## Crystals that contain nitrogen and their c-axis lattice thermal conductivity at 300 K, density and band gap

The following table gives c-axis lattice thermal conductivity at 300 K, density and band gap for 16 crystals that contain nitrogen. Each value is a calculated one. The method is r2SCAN, and the program is the unnamed code.

```
crystal,structure,c-axis lattice thermal conductivity at 300 K (W/(m K)),density (g/cm³),band gap (eV)
GaIn3N4,P6_3mc,68.24,6.763,0.418
Al2Ga3N5,R3m,82.97,5.032,2.925
MgHfN2,R-3m,13.17,8.545,1.577
Ga5InN6,P3m1,49.57,6.293,1.187
Ga7InN8,P3m1,102.80,6.259,1.866
AlGa4N5,R3m,88.28,5.581,2.505
MgZrN2,R-3m,11.58,5.198,1.454
Ga3In2N5,I-4m2,48.01,6.527,0.862
Ga3In2N5,R3m,30.29,6.489,0.529
AlGaIn2N4,R3m,46.36,6.021,0.864
GaIn2N3,I-4m2,56.03,6.708,0.325
AlGa3InN5,R3m,33.20,5.834,1.166
AlGa7N8,P3m1,139.31,5.785,2.639
InN,R3m,68.91,6.854,0.000
Al2GaIn2N5,R3m,29.39,5.574,1.087
Sc3AlInN5,R3m,6.97,5.228,1.290
```

The band gap and the c-axis lattice thermal conductivity at 300 K appear unrelated in this table. The mean c-axis lattice thermal conductivity at 300 K is 64.54 W/(m K) for the 12 crystals that contain gallium. It is 25.16 W/(m K) for the remaining ones. In this table, the c-axis lattice thermal conductivity at 300 K of AlGa7N8 is the highest, at 139.31 W/(m K). That of Sc3AlInN5 is the lowest, at 6.97 W/(m K).